The ionisation energy, band gap and electron affinity of 6 sheets that contain sulfur are listed in the table below. All values were calculated with revPBE in GPAW. The geometries used here had been obtained beforehand by relaxation with PBE+D3(BJ).

```
crystal            form  ionisation energy (eV)  band gap (eV)  electron affinity (eV)
PtSeS          2 layers                    4.59          0.423                     4.2
MoS2           5 layers                    5.16          0.895                     4.3
ZrHf3S8        2 layers                    6.28          1.119                     5.2
ZrSeS      single layer                    6.40          0.849                     5.5
Hf2TiSnS8      2 layers                    6.25          0.499                     5.8
ZrSnS4         2 layers                    6.48          0.161                     6.3
```

Values of the ionisation energy range from 4.59 eV for PtSeS to 6.48 eV for ZrSnS4. A broad positive relation between ionisation energy and electron affinity is seen: the crystals with a higher ionisation energy mostly show a larger electron affinity. An exception to this tendency is provided by ZrHf3S8 and Hf2TiSnS8: ZrHf3S8 has the higher ionisation energy of the two (6.28 eV against 6.25 eV), yet its electron affinity (5.2 eV) is smaller than that of Hf2TiSnS8 (5.8 eV). For the remaining crystals the mean ionisation energy is 5.33 eV, whereas for the 3 crystals that contain zirconium it is 6.39 eV.